Calculations with LDA, run in SIESTA 5.4.2, supplied the electron affinity, band gap and ionisation energy of the 21 films that contain gallium collected in the table below. The structures themselves were not optimized in this step but had already been relaxed with PBE.

\begin{tabular}{lrrrrr}
\hline
crystal & crystal structure & film & electron affinity (eV) & band gap (eV) & ionisation energy (eV) \\
\hline
Ga2Ge2O7(001) & C2/c & 4.6 Å & 4.5 & 2.568 & 7.08 \\
Li2AlGaO4(010) & C2/m & 7.2 Å & 3.6 & 2.529 & 6.14 \\
GaN(110) & zinc blende & 9.7 Å & 4.5 & 1.500 & 6.01 \\
GaAlN2(11-20) & P3m1 & 4.8 Å & 4.2 & 1.514 & 5.67 \\
Ga2Se3(010) & Cc & 12.0 Å & 4.4 & 1.152 & 5.56 \\
GaAlAs2(100) & Pmn2\_1 & 8.1 Å & 3.9 & 1.562 & 5.51 \\
GaInBAs3(11-20) & P3m1 & 3.9 Å & 3.9 & 1.516 & 5.43 \\
GaIn2N3(100) & Cmc2\_1 & 10.4 Å & 4.9 & 0.541 & 5.42 \\
AlGaInAs3(010) & Imm2 & 4.2 Å & 4.0 & 1.400 & 5.39 \\
Ga3SbAsP(11-20) & P3m1 & 4.1 Å & 3.8 & 1.461 & 5.29 \\
Al2Ga3As5(100) & Imm2 & 8.1 Å & 4.1 & 1.134 & 5.24 \\
GaInAs2(11-20) & R3m & 6.3 Å & 4.7 & 0.442 & 5.16 \\
GaIn2As3(11-20) & P3m1 & 6.4 Å & 4.6 & 0.494 & 5.14 \\
Ga5SbAs2P2(11-20) & R3m & 8.1 Å & 4.1 & 0.979 & 5.09 \\
AlGa2SbAs2(010) & Cm & 8.4 Å & 4.1 & 0.961 & 5.05 \\
Ga3InSb4(11-20) & R3m & 4.5 Å & 3.9 & 1.018 & 4.95 \\
Al2GaInN4(100) & I-4 & 11.5 Å & 4.5 & 0.404 & 4.94 \\
Al3Ga2Sb4As(100) & Imm2 & 8.7 Å & 4.2 & 0.612 & 4.83 \\
GaAlSb2(010) & Cm & 11.0 Å & 4.1 & 0.609 & 4.75 \\
Ga3SbAs2(010) & Imm2 & 18.8 Å & 4.4 & 0.298 & 4.73 \\
GaSb(110) & zinc blende & 17.6 Å & 4.2 & 0.328 & 4.57 \\
\hline
\end{tabular}

In most cases, the crystals with the higher ionisation energy are also the ones with the larger band gap. The trend does not always hold. GaIn2N3(100) has a higher ionisation energy than Ga3InSb4(11-20) (5.42 eV against 4.95 eV), yet its band gap is smaller: 0.541 eV compared with 1.018 eV. Also at odds with the trend are GaInAs2(11-20) and Al3Ga2Sb4As(100). The ionisation energy of GaInAs2(11-20) is higher (5.16 eV against 4.83 eV for Al3Ga2Sb4As(100)), and yet Al3Ga2Sb4As(100) shows a band gap of 0.612 eV while that of GaInAs2(11-20) is 0.442 eV, so it is GaInAs2(11-20) whose band gap is smaller. A near tie in ionisation energy (5.51 eV for GaAlAs2(100), 5.42 eV for GaIn2N3(100)) does not carry over to the band gap, which is 1.562 eV for GaAlAs2(100) and 0.541 eV for GaIn2N3(100). The largest band gap in the table belongs to Ga2Ge2O7(001), at 2.568 eV, while Ga3SbAs2(010) sits at the other end with 0.298 eV.